Tabulated volume per atom and formation energy for crystals that contain hafnium

The table below lists the volume per atom and formation energy of 9 crystals that contain hafnium. All values were calculated with r2SCAN using VASP 6.6.1.

| crystal | volume per atom (Å³) | formation energy (eV/atom) |
|---|---|---|
| HfTi3 (P-6m2) | 18.626 | 0.04 |
| HfCuSn (P-62m) | 18.425 | -0.23 |
| HfTa5Ge3C3 (P3m1) | 17.242 | 0.11 |
| HfRe2 (P6_3/mmc) | 17.040 | -0.46 |
| Hf5PCN3 (Cm) | 12.935 | -1.54 |
| ZrHf4C5 (Immm) | 12.566 | -1.16 |
| HfTiSi4C6 (P3m1) | 11.668 | -0.23 |
| Hf5TiN6 (C2/m) | 11.222 | -1.98 |
| HfNbN2 (Imma) | 11.128 | -1.60 |

Crystals with a larger volume per atom tend to have a higher formation energy as well. An exception is provided by Hf5PCN3 and HfTiSi4C6. The volume per atom is larger for Hf5PCN3, at 12.935 Å³ compared with 11.668 Å³, yet the formation energy of Hf5PCN3 is lower, at -1.54 eV/atom compared with -0.23 eV/atom. The volume per atom ranges from 11.128 Å³ for HfNbN2 to 18.626 Å³ for HfTi3. The mean volume per atom is 11.762 Å³ among the 3 crystals that contain nitrogen and 15.928 Å³ among the remaining ones.